Crystals that contain gallium, calculated Young's modulus, electronic permittivity, volume per atom and formation energy

Entries: 10 crystals that contain gallium. For each, Young's modulus, electronic permittivity, volume per atom and formation energy as calculated with PBE (VASP).

| crystal | structure | Young's modulus (GPa) | electronic relative permittivity | volume per atom (Å³) | formation energy (eV/atom) |
|---|---|---|---|---|---|
| Al5GaAs5P | Pmm2 | 103.10 | 9.93 | 23.101 | -0.482 |
| Al3Ga2As2P3 | Imm2 | 112.53 | 9.79 | 21.905 | -0.489 |
| Al3Ga3AsP5 | Pmm2 | 118.55 | 9.72 | 21.298 | -0.500 |
| GaAlP2 | P3m1 | 119.87 | 9.29 | 20.873 | -0.518 |
| GaPO4 | I-4 | 47.54 | 2.44 | 15.604 | -2.134 |
| YGaN2 | P-4m2 | 96.70 | 7.13 | 14.953 | -0.791 |
| ScGaBi2O6 | R3 | 110.01 | 6.06 | 13.367 | -1.930 |
| YGaO3 | P6_3/mmc | 184.21 | 4.23 | 12.724 | -2.728 |
| AlGaAg2O4 | P-3m1 | 141.10 | 5.94 | 11.934 | -1.600 |
| Sc3AlGa2N6 | C2/m | 278.64 | 8.66 | 10.436 | -1.104 |

Al5GaAs5P has the highest electronic permittivity in the table, 9.93. GaPO4 has the lowest, 2.44. Crystals with a higher electronic permittivity mostly have a higher formation energy as well. ScGaBi2O6 vs AlGaAg2O4: the electronic permittivity of ScGaBi2O6 is higher (6.06 vs 5.94), its formation energy lower (-1.930 eV/atom vs -1.600 eV/atom). Contrary to the trend. Crystals that contain oxygen: 4, mean electronic permittivity 4.67. All others: mean 9.09. The results do not establish that all these crystals can be prepared. Several may exist only on paper.